# Values of mean nearest-neighbour distance and surface energy for films with (10-10) faces

This table lists the mean nearest-neighbour distance and surface energy of 7 films with (10-10) faces, calculated with MACE-MPA-0 in MACE.

```
crystal	crystal structure	film	mean nearest-neighbour distance (Å)	surface energy (J/m²)
IrRu(10-10)	P-3m1	4.7 Å	2.63	2.7
Ti(10-10)	P6/mmm	10.6 Å	2.62	2.3
CoRh(10-10)	NiAs type	9.2 Å	2.53	2.0
TaN(10-10)	NiAs type	10.2 Å	2.17	1.9
HfN(10-10)	NiAs type	8.1 Å	2.21	1.8
MgZnO2(10-10)	R-3m	3.5 Å	1.99	1.4
InN(10-10)	wurtzite	9.3 Å	2.13	1.2
```

Among these, IrRu(10-10) has the largest mean nearest-neighbour distance (2.63 Å) and MgZnO2(10-10) has the smallest mean nearest-neighbour distance (1.99 Å). Crystals with a larger mean nearest-neighbour distance tend to have a higher surface energy as well. HfN(10-10) doesn't follow this tendency: its mean nearest-neighbour distance is larger than that of TaN(10-10) (2.21 Å against 2.17 Å), yet its surface energy is lower (1.8 J/m² against 1.9 J/m²).